**Band gaps across crystals of four elements**

I ran mBEEF calculations in VASP 6.6.1 for 7 crystals of four elements, and the table collects the resulting band gaps. Before these calculations, the structures had been relaxed with a different method, r2SCAN. The mean atomic mass is listed for reference. It is fixed by the formula rather than computed.

| crystal | structure | band gap (eV) | mean atomic mass (u) |
|---|---|---|---|
| Cu2ZnSnS4 | P-42m | 0.20 | 54.93 |
| Cu2ZnSnS4 | I-42m | 0.39 | 54.93 |
| NaLuRhSb | P4_222 | 0.00 | 105.66 |
| Cu2ZnSnS4 | I-4 | 0.52 | 54.93 |
| AlGaCu10Hg4 | Cmmm | 0.00 | 95.91 |
| InCuSeS | Cc | 0.35 | 72.35 |
| Al2In2BiAs3 | Amm2 | 0.00 | 89.67 |

The mean band gap is 0.36 eV for the 4 crystals that contain sulfur and 0.00 eV for all the others. The mean atomic mass and the band gap broadly run in opposite directions here. A higher mean atomic mass usually means a smaller band gap, though not in every case. The trend does not hold everywhere. InCuSeS has a higher mean atomic mass than Cu2ZnSnS4 (P-42m) (72.35 u vs. 54.93 u), and still its band gap (0.35 eV) is larger than that of Cu2ZnSnS4 (P-42m) (0.20 eV). Keep in mind that these results say nothing about whether each crystal can be made. Some of them exist only on paper.